Listed here are 18 crystals that contain iridium with their c-axis phonon-limited resistivity at 300 K and shear modulus. These are calculated values, obtained with PBEsol in the unnamed plane-wave code, not measurements.

```
crystal      structure  c-axis phonon-limited resistivity at 300 K (μΩ cm)  shear modulus (GPa)
IrRu            P4/mmm                                                   6                246.8
IrRu5              R32                                                   6                213.6
PtRhIr2         I4/mmm                                                   7                179.9
Cu2Ir        CdI2 type                                                   8                 97.6
PtRhIr2           P4mm                                                   9                179.3
CuPtIrRu          P4mm                                                   9                148.5
AlCuAgIr          P3m1                                                  11                 70.4
IrO2            rutile                                                  11                104.8
TaAlCoIr          P4mm                                                  12                116.7
Al3NiRhIr         P4mm                                                  15                 89.0
Al2Ir            P-62m                                                  17                 80.5
Zr3Al3PdIr2      P-62m                                                  21                 55.2
Ta2CuIr         I4/mmm                                                  23                 75.0
Sc3Al3Ga2Ir      P-62m                                                  24                 75.4
IrRuO4         P-42_1m                                                  24                102.5
In3Ir2           P-3m1                                                  29                 54.2
NbCu2Ir         P4/mmm                                                  60                 52.6
Ir3Ge           I4/mcm                                                  60                124.5
```

The shear modulus ranges from 52.6 GPa for NbCu2Ir to 246.8 GPa for IrRu. Broadly, the shear modulus moves against the c-axis phonon-limited resistivity at 300 K: a higher c-axis phonon-limited resistivity at 300 K mostly goes with a lower shear modulus. One exception is Ir3Ge. Its c-axis phonon-limited resistivity at 300 K is higher than that of AlCuAgIr (60 μΩ cm against 11 μΩ cm), yet its shear modulus is higher (124.5 GPa against 70.4 GPa). The 4 crystals that contain ruthenium have a mean shear modulus of 177.8 GPa. For the others the mean is 96.8 GPa.